# Computed density and lattice parameter a for crystals of space group Pm-3n

Using SIESTA with vdW-DF-cx, I obtained the density and lattice parameter a of 9 crystals of space group Pm-3n, listed in the table below. The column with the mean atomic mass is determined by the formula of each crystal rather than by the calculations.

```
crystal  density (g/cm³)  a (Å)  mean atomic mass (u)
Ta3Au              17.52  5.196                   185
Ta3Sb              15.12  5.266                   166
Nb3Au              11.30  5.191                   119
Zr3Au               9.58  5.465                   118
Ga3Au               9.23  5.267                   102
V3Au               10.32  4.828                    87
Ti3Ir               9.09  4.969                    84
Ti3Pd               6.61  5.009                    63
Ti3Cu               5.70  4.943                    52
```

Of the crystals in the table, Ta3Au has the highest density (17.52 g/cm³) and Ti3Cu the lowest (5.70 g/cm³). Looking at the mean atomic masses and densities together, a higher mean atomic mass is mostly accompanied by a higher density. The tendency does not hold for Zr3Au and V3Au. The mean atomic mass of Zr3Au is higher (118 u, against 87 u for V3Au). Its density is lower (9.58 g/cm³, against 10.32 g/cm³). Each atom of Zr3Au takes up more room than an atom of V3Au (20.4 Å³ against 14.1 Å³). That is why Zr3Au is the less dense crystal, despite its heavier atoms. Of the crystals in the table, 3 contain titanium. Their mean density is 7.13 g/cm³, while that of the others is 12.18 g/cm³.